This page gives calculated electron mean free path at 300 K and basal-plane Drude plasma energy for 16 crystals of space group P3m1. The calculations were done in the unnamed plane-wave code at the r2SCAN level.

```
crystal    electron mean free path at 300 K (nm)  basal-plane Drude plasma energy (eV)
PtTeSe                                      9.06                                 2.424
HfTaCN                                     10.27                                 2.975
WMoGeC                                      6.87                                 3.397
TaSiC2                                      2.25                                 3.805
NiTeSe                                      7.62                                 4.397
TaNb2CN2                                    6.98                                 4.527
Al3NiIrRu                                  29.26                                 4.540
TiTa3N2                                     5.63                                 4.635
PdTeSe                                      6.43                                 4.861
VMoC                                        7.83                                 4.954
Ta2Nb2CN                                    6.31                                 4.984
Al3NiCuRu                                   7.77                                 5.417
In2Ni2Au                                   10.54                                 6.334
NbMoN                                       1.79                                 6.440
InAg2Au                                    16.68                                 6.656
AlAg                                       16.31                                 6.811
```

AlAg comes out with the highest basal-plane Drude plasma energy, at 6.811 eV, while PtTeSe has the lowest basal-plane Drude plasma energy, at 2.424 eV. For these crystals, knowing the basal-plane Drude plasma energy tells you little about the electron mean free path at 300 K. TaNb2CN2 and Al3NiIrRu have nearly the same basal-plane Drude plasma energy (4.527 eV and 4.540 eV), but clearly different electron mean free paths at 300 K (6.98 nm and 29.26 nm).